For 14 crystals of four elements, we calculated the mean nearest-neighbour distance and density using SevenNet-0 as implemented in SevenNet, and the results are collected here. Mean atomic masses are taken from the chemical formulas rather than from the calculations.

| crystal | mean atomic mass (u) | mean nearest-neighbour distance (Å) | density (g/cm³) |
|---|---|---|---|
| ZnBe3SO3 (Pm) | 21.6 | 1.723 | 3.5 |
| MgCu2SiO4 (P-3m1) | 30.4 | 1.851 | 4.6 |
| TaNbB2O8 (Pmma) | 35.3 | 1.578 | 6.4 |
| ZrTi2CN2 (I4/mmm) | 37.8 | 2.133 | 5.7 |
| La2LuAl3O9 (Cmmm) | 45.2 | 2.024 | 7.0 |
| Mg2CdCu3P4 (P-42m) | 47.6 | 2.423 | 4.4 |
| AlGa3As3N (Cm) | 59.4 | 2.191 | 4.9 |
| TaAg2SbO6 (R-3) | 61.4 | 2.097 | 8.2 |
| Zr2HfCN2 (Imm2) | 66.8 | 2.300 | 8.9 |
| Zn2CdSb2P4 (P-42m) | 67.8 | 2.569 | 4.6 |
| LaHfNO2 (Pmma) | 72.7 | 2.155 | 8.5 |
| Ag6BrClO2 (P4/mmm) | 79.5 | 2.421 | 7.3 |
| Zn2Sn2SbAs3 (C2) | 89.3 | 2.562 | 5.4 |
| LuZnCuAs2 (P3m1) | 90.7 | 2.556 | 7.8 |

Crystals with a higher mean atomic mass tend to have a larger mean nearest-neighbour distance as well. LaHfNO2 and Mg2CdCu3P4 go against this trend: LaHfNO2 has the higher mean atomic mass of the two (72.7 u against 47.6 u), yet its mean nearest-neighbour distance is smaller (2.155 Å against 2.423 Å). In this set, the mean nearest-neighbour distance spans 1.578 Å (TaNbB2O8) to 2.569 Å (Zn2CdSb2P4).

Not all of these crystals are known to be makeable, since calculations of this kind cannot show that, and some exist only on paper.